This table holds calculated values of band gaps for 7 crystals of space group P-43m. The calculations used B3LYP and were run in PySCF 2.15.1. The crystal structures had been relaxed with PBE before these calculations. Mean atomic masses are taken from the formulas and do not depend on the calculations.

```
crystal,band gap (eV),mean atomic mass (u)
ScAl3N4,5.0,22.74
Al4As3P,2.9,45.46
Al3InAs4,2.4,61.93
CuAg3Cl4,1.8,66.12
Ga4As3P,1.6,66.83
Al3GaSb4,1.5,79.71
Ag3AuCl4,2.0,82.80
```

In most pairs of crystals, the one with the higher mean atomic mass has the smaller band gap. Compare Ag3AuCl4 and Ga4As3P: the mean atomic mass is 82.80 u for Ag3AuCl4 and 66.83 u for Ga4As3P, while the band gap is 2.0 eV and 1.6 eV. Against the tendency, the band gap of Ag3AuCl4 is larger. At the top of the band gap range stands ScAl3N4 with 5.0 eV. At the bottom stands Al3GaSb4 with 1.5 eV.